Volume per atom and density, crystals that contain cadmium

This table gives 15 crystals that contain cadmium with their volume per atom and density, calculated in VASP with r2SCAN+D4. The mean atomic mass is fixed by the formula and is not a result of the runs.

```
crystal            mean atomic mass (u)  volume per atom (Å³)  density (g/cm³)
CdZnS2 (P3m1)                        60                  22.2             4.53
CdO (zinc blende)                    64                  16.4             6.51
CdO (rock salt)                      64                  13.1             8.16
CdO (P4_2/mnm)                       64                  17.0             6.26
ZnCdSe2 (P3m1)                       84                  25.5             5.47
Cd2SeS (P4/mmm)                      84                  21.5             6.49
Cd2HgS3 (P3m1)                       87                  25.4             5.68
CdSe (wurtzite)                      96                  28.6             5.55
CdSe (rock salt)                     96                  22.7             6.98
CdHg4S5 (I-4m2)                     108                  25.7             6.94
ZnCdTe2 (R3m)                       108                  31.4             5.72
CdSb (Pbca)                         117                  29.0             6.70
MgCdHg2Te3S (Pm)                    119                  31.9             6.20
CsCdSb (P4/nmm)                     122                  36.5             5.57
Cd2HgTe3 (P3m1)                     135                  34.9             6.40
```

Volume per atom is largest for CsCdSb (36.5 Å³) and smallest for CdO (rock salt) (13.1 Å³). Volume per atom tends to be larger where mean atomic mass is higher.

One exception: the mean atomic mass of CdO (zinc blende) is higher than that of CdZnS2, 64 u against 60 u, yet its volume per atom, 16.4 Å³, is smaller than 22.2 Å³. Crystals that contain oxygen (3 of them) average 15.5 Å³ in volume per atom. The others average 27.9 Å³.